Each row is one of 8 films with (110) faces, with its calculated band gap and ionisation energy. The method was LDA, and the program was Quantum ESPRESSO 7.5. The structures were relaxed beforehand with PBE.

```json
[
  {"crystal": "SiO2(110)", "crystal structure": "C222_1", "film": "4.4 Å", "band gap (eV)": 5.3, "ionisation energy (eV)": 8.6},
  {"crystal": "Sc2Si2O7(110)", "crystal structure": "C2/m", "film": "10.3 Å", "band gap (eV)": 4.0, "ionisation energy (eV)": 7.5},
  {"crystal": "CsRbI2(110)", "crystal structure": "–", "film": "11 Å, Rb at the surface", "band gap (eV)": 3.1, "ionisation energy (eV)": 5.5},
  {"crystal": "AgGaS2(110)", "crystal structure": "I-42d", "film": "8.2 Å", "band gap (eV)": 1.5, "ionisation energy (eV)": 6.2},
  {"crystal": "CdTe(110)", "crystal structure": "zinc blende", "film": "11.7 Å", "band gap (eV)": 1.1, "ionisation energy (eV)": 5.5},
  {"crystal": "SrH2(110)", "crystal structure": "fluorite", "film": "10.4 Å", "band gap (eV)": 1.1, "ionisation energy (eV)": 3.4},
  {"crystal": "AlB2P3(110)", "crystal structure": "Cmc2_1", "film": "10.3 Å", "band gap (eV)": 1.0, "ionisation energy (eV)": 5.4},
  {"crystal": "LaH3(110)", "crystal structure": "Fm-3m", "film": "9.8 Å", "band gap (eV)": 0.6, "ionisation energy (eV)": 2.7}
]
```

At the top for ionisation energy stands SiO2(110), with 8.6 eV. At the bottom stands LaH3(110), with 2.7 eV. Where the ionisation energy is higher, the band gap is mostly larger too. One exception is AgGaS2(110). Its ionisation energy is higher than that of CsRbI2(110), 6.2 eV against 5.5 eV. Yet its band gap is smaller, 1.5 eV against 3.1 eV.